**Maximum gap near the Fermi level, change in volume per atom and distance to the site's neighbours in gallium-doped crystals**

Below are maximum gap near the Fermi level, change in volume per atom and distance to the site's neighbours for 8 gallium-doped crystals. The values come from PBEsol calculations run in VASP 6.6.1.

```
crystal    crystal structure                                                             defect  max. gap near the Fermi level (eV)  change in volume (%)  mean distance to neighbours (Å)
CO2                   P3_121                                         Ga-doped, cell of 27 atoms                                5.94                 10.43                           1.8042
Si3SnO8                   C2                                         Ga-doped, cell of 24 atoms                                3.22                  2.41                           1.8150
KAlSiO4                 P31c                                         Ga-doped, cell of 42 atoms                                4.33                  2.26                           1.8221
V3Al3N8                   R3                                         Ga-doped, cell of 28 atoms                                0.25                  0.62                           1.9238
SiGeO4                  Cmmm  Ga-doped, +1% biaxial strain in the (001) plane, cell of 24 atoms                                2.77                  1.96                           1.9403
Al2O3                   C2/m                                         Ga-doped, cell of 30 atoms                                4.25                  1.17                           1.9946
ZnCdSn2O6                 R3                                         Ga-doped, cell of 40 atoms                                1.30                 -1.51                           2.0324
GeN2                    Pa-3                                         Ga-doped, cell of 24 atoms                                2.14                  0.86                           2.0544
```

Of all entries, Ga-doped CO2 shows the largest change in volume per atom (10.43 %) and Ga-doped ZnCdSn2O6 the smallest (-1.51 %). Sorting by change in volume per atom brings out a trend. A larger change in volume per atom generally means a larger maximum gap near the Fermi level. The tendency does not always hold. For Ga-doped Si3SnO8, the change in volume per atom is larger than for Ga-doped KAlSiO4 (2.41 % against 2.26 %), and still its maximum gap near the Fermi level is smaller (3.22 eV against 4.33 eV).